### Maximum atomic spin moment and maximum gap near the Fermi level for a set of point defects in crystals that contain aluminium

We consider 6 point defects in crystals that contain aluminium. Their maximum atomic spin moment and maximum gap near the Fermi level, given in the table, are results of HSE06+D3(BJ) calculations carried out in the unnamed plane-wave code. All structures entered the calculations in the form obtained from an earlier relaxation with PBE.

```
crystal      crystal structure                                               defect  max. spin moment of an atom (μB)  max. gap near the Fermi level (eV)
Al2O3                     C2/m                     F interstitial, cell of 31 atoms                               0.5                               5.491
AlInO3                P6_3/mmc                           Mg-doped, cell of 30 atoms                               0.2                               3.352
AlGa2InO6                   Cm                           Zn-doped, cell of 30 atoms                               0.4                               2.903
AlGa2N3                 P6_3mc  N vacancy (next to 3 Al and 1 Ga), cell of 47 atoms                               0.0                               2.539
TaNbAl2N4O2                 P1           Al vacancy (site 1 of 2), cell of 29 atoms                               0.6                               1.771
AlGaCu2O4                P-3m1                         Ga vacancy, cell of 31 atoms                               0.3                               1.492
```

No consistent connection between the maximum atomic spin moment and the maximum gap near the Fermi level can be discerned in these data.